Calculated values of the ionisation energy and band gap for 7 films that contain oxygen are collected in the table. The calculations used PBE0+D3(BJ) in the unnamed plane-wave code. Structures were not relaxed with the method used here but earlier, with PBE.

| crystal | crystal structure | film | ionisation energy (eV) | band gap (eV) |
|---|---|---|---|---|
| SiGeO4(010) | P2_1/c | 8.7 Å | 10.16 | 5.42 |
| SrCaTi2O6(100) | – | 8 Å, O at the surface | 7.48 | 4.69 |
| ZnHgO2(11-20) | P3m1 | 3.4 Å | 7.38 | 4.10 |
| ZnSnO3(001) | C2/m | 22.9 Å | 9.17 | 3.72 |
| Sr3Ca3Ti6S4O14(100) | – | 8 Å, S at the surface | 8.16 | 3.13 |
| In2O3(100) | C2/m | 12.9 Å | 7.87 | 3.05 |
| Sr3Ca3Ti6Se4O14(100) | – | 8 Å, Se at the surface | 7.75 | 2.53 |

For these crystals, the band gap does not follow the ionisation energy in any clear way. Looking at the ionisation energy column, the highest value belongs to SiGeO4(010) (10.16 eV) and the lowest to ZnHgO2(11-20) (7.38 eV).